## Point defects in crystals that contain hafnium: gap between filled and empty levels and maximum atomic spin moment

The table below gives the gap between filled and empty levels and maximum atomic spin moment of 12 point defects in crystals that contain hafnium, calculated with r2SCAN+D3(BJ) in the unnamed plane-wave code. Prior to these calculations, all structures had been relaxed using r2SCAN.

```json
[
  {"crystal": "Zr3HfO8", "crystal structure": "I-42m", "defect": "Y-doped, cell of 48 atoms", "gap between filled and empty levels (eV)": 0.00, "max. spin moment of an atom (μB)": 0.06},
  {"crystal": "ZrHf2TiO8", "crystal structure": "I-4", "defect": "Sc-doped, cell of 24 atoms", "gap between filled and empty levels (eV)": 0.00, "max. spin moment of an atom (μB)": 0.10},
  {"crystal": "Hf3Ti3N4O6", "crystal structure": "Amm2", "defect": "8.33% Cl", "gap between filled and empty levels (eV)": 0.33, "max. spin moment of an atom (μB)": 0.42},
  {"crystal": "Hf3SiO8", "crystal structure": "Immm", "defect": "Nb-doped, cell of 48 atoms", "gap between filled and empty levels (eV)": 0.46, "max. spin moment of an atom (μB)": 0.46},
  {"crystal": "HfSn3S8", "crystal structure": "R-3m", "defect": "far pair of P dopants, cell of 48 atoms", "gap between filled and empty levels (eV)": 0.49, "max. spin moment of an atom (μB)": 0.46},
  {"crystal": "HfO2", "crystal structure": "P2_1/c", "defect": "Cd-doped, cell of 24 atoms", "gap between filled and empty levels (eV)": 0.03, "max. spin moment of an atom (μB)": 0.48},
  {"crystal": "Zr2HfTiO8", "crystal structure": "I-42m", "defect": "Nb-doped, cell of 60 atoms", "gap between filled and empty levels (eV)": 1.08, "max. spin moment of an atom (μB)": 0.53},
  {"crystal": "ScHfTaO6", "crystal structure": "P4_2nm", "defect": "Sc vacancy, cell of 35 atoms", "gap between filled and empty levels (eV)": 0.00, "max. spin moment of an atom (μB)": 0.54},
  {"crystal": "HfTi2VO8", "crystal structure": "Pm", "defect": "Ti vacancy (site 1 of 2), cell of 23 atoms", "gap between filled and empty levels (eV)": 0.56, "max. spin moment of an atom (μB)": 0.64},
  {"crystal": "ZrHfO4", "crystal structure": "I-4m2", "defect": "Zr vacancy, cell of 29 atoms", "gap between filled and empty levels (eV)": 0.97, "max. spin moment of an atom (μB)": 0.67},
  {"crystal": "ZrHfSi2O8", "crystal structure": "Cm", "defect": "12.5% V", "gap between filled and empty levels (eV)": 1.24, "max. spin moment of an atom (μB)": 0.71},
  {"crystal": "Hf2TiVO8", "crystal structure": "Cm", "defect": "V-on-Hf antisite (site 2 of 2), cell of 36 atoms", "gap between filled and empty levels (eV)": 0.73, "max. spin moment of an atom (μB)": 0.80}
]
```

- At 0.80 μB, the maximum atomic spin moment of the V-on-Hf antisite in Hf2TiVO8 exceeds that of every other entry, and at 0.06 μB, the maximum atomic spin moment of Y-doped Zr3HfO8 is below all the rest.
- On balance, a larger maximum atomic spin moment goes with a larger gap between filled and empty levels in this set.
- One departure from the trend involves the Sc vacancy in ScHfTaO6 and Nb-doped Hf3SiO8. The maximum atomic spin moment is 0.54 μB for the Sc vacancy in ScHfTaO6 and 0.46 μB for Nb-doped Hf3SiO8, whereas the gap between filled and empty levels is 0.00 eV and 0.46 eV respectively, so the gap between filled and empty levels of the Sc vacancy in ScHfTaO6 is smaller despite its larger maximum atomic spin moment.
- A near match in maximum atomic spin moment, 0.53 μB for Nb-doped Zr2HfTiO8 and 0.54 μB for the Sc vacancy in ScHfTaO6, does not carry over to the gap between filled and empty levels, which is 1.08 eV and 0.00 eV respectively.